Table: outward shift of the neighbours and maximum shift of a host atom of point defects in crystals that contain tin

This table gives calculated values of the outward shift of the neighbours and maximum shift of a host atom for 8 point defects in crystals that contain tin. All calculations were carried out with PET-OMAD-S in UPET.

```
crystal    crystal structure                                                             defect  mean outward shift of neighbours (Å)  max. shift of a host atom (Å)
Si3Ge4Sn3                 Cm  Sn-on-Ge antisite (next to 2 Ge, 1 Si and 1 Sn), cell of 30 atoms                                 0.129                          0.161
SiGeSn2O8               Immm                                Ge-on-Sn antisite, cell of 24 atoms                                -0.090                          0.117
TiSnPb2O6               P4mm                                Pb-on-Sn antisite, cell of 40 atoms                                 0.069                          0.107
Si7Sn                  P-4m2                  Sn-on-Si antisite (site 2 of 4), cell of 32 atoms                                 0.162                          0.169
AgSnSe2                 R-3m                                Se-on-Sn antisite, cell of 28 atoms                                -0.084                          0.085
CdSnTeSe                 R3m                                Sn-on-Se antisite, cell of 28 atoms                                 0.054                          0.157
Si2GeSn                 Pmm2                         Sn vacancy (site 1 of 2), cell of 23 atoms                                -0.779                          2.580
Sn4Se3S5                 R3m          S-on-Sn antisite (next to 3 S and 3 Se), cell of 24 atoms                                -0.122                          0.150
```

In this table there is no clear relation between the maximum shift of a host atom and the outward shift of the neighbours. The 3 crystals that contain germanium have a mean outward shift of the neighbours of -0.247 Å, compared with 0.016 Å for the others. The outward shift of the neighbours ranges from -0.779 Å for the Sn vacancy in Si2GeSn to 0.162 Å for the Sn-on-Si antisite in Si7Sn.